## Table: density, density of states near the Fermi level and volume per atom for crystals that contain barium

Runs with AM05 in VASP 6.6.1 give the density, density of states near the Fermi level and volume per atom of 9 crystals that contain barium shown below.

| crystal | structure | density (g/cm³) | DOS within 0.2 eV of the Fermi level (states/eV per atom) | volume per atom (Å³) |
|---|---|---|---|---|
| Ba2TiNbO6 | P4/mmm | 6.4 | 0.20 | 13.233 |
| Ba2ZrNbO6 | P4/mmm | 6.5 | 0.23 | 14.241 |
| Ba2HfNbO6 | P4/mmm | 7.6 | 0.24 | 14.052 |
| BaMgIn3 | I-4m2 | 5.8 | 0.32 | 28.734 |
| BaMgAl3 | I-4m2 | 3.3 | 0.36 | 24.448 |
| BaCaO2 | R-3m | 3.5 | 0.36 | 25.150 |
| BaGa3Pt | I4mm | 8.5 | 0.49 | 21.274 |
| BaMgGa | P4/nmm | 4.3 | 0.76 | 29.776 |
| Ba3N | P6_3/mcm | 4.1 | 0.77 | 43.502 |

Sorting by density of states near the Fermi level roughly sorts by volume per atom too: the higher the density of states near the Fermi level, the larger the volume per atom, on the whole. Compare BaGa3Pt with BaMgIn3: the density of states near the Fermi level of BaGa3Pt is higher at 0.49 states/eV per atom (against 0.32 states/eV per atom), but its volume per atom of 21.274 Å³ is smaller than the 28.734 Å³ of BaMgIn3. With almost equal densities of states near the Fermi level (0.76 states/eV per atom and 0.77 states/eV per atom), BaMgGa and Ba3N still differ clearly in volume per atom: 29.776 Å³ against 43.502 Å³.